# Calculated effective electron masses of crystals of three elements

For 11 crystals of three elements we ran r2SCAN+D3(BJ) calculations in VASP 6.6.1. The table shows the resulting effective electron masses. The mean atomic mass does not come out of the calculations but follows from the chemical formula.

```
crystal	structure	mean atomic mass (u)	electron mass (mₑ)
AlB3P4	Imm2	22.9	0.251
ZrSeS	C2/m	67.4	0.631
MgSn5O6	Pm	59.5	0.461
RbEuCl3	cubic perovskite	68.8	0.435
Cu2SO4	Fddd	31.9	0.815
H2SeO3	P1	21.5	1.160
Hf2TiS6	C2/m	66.4	0.740
MgAl2O4	spinel	20.3	0.392
Mo4Se7S	P3m1	80.7	0.671
B3PN2	Amm2	15.2	0.266
Cd2TeS	P-4m2	96.1	0.112
```

Among these crystals, H2SeO3 has the largest effective electron mass (1.160 mₑ) and Cd2TeS the smallest (0.112 mₑ). Sorting by effective electron mass does not bring any clear order into mean atomic mass for this set. Averaged over the 3 crystals that contain selenium, the effective electron mass is 0.821 mₑ, compared with 0.434 mₑ for the rest.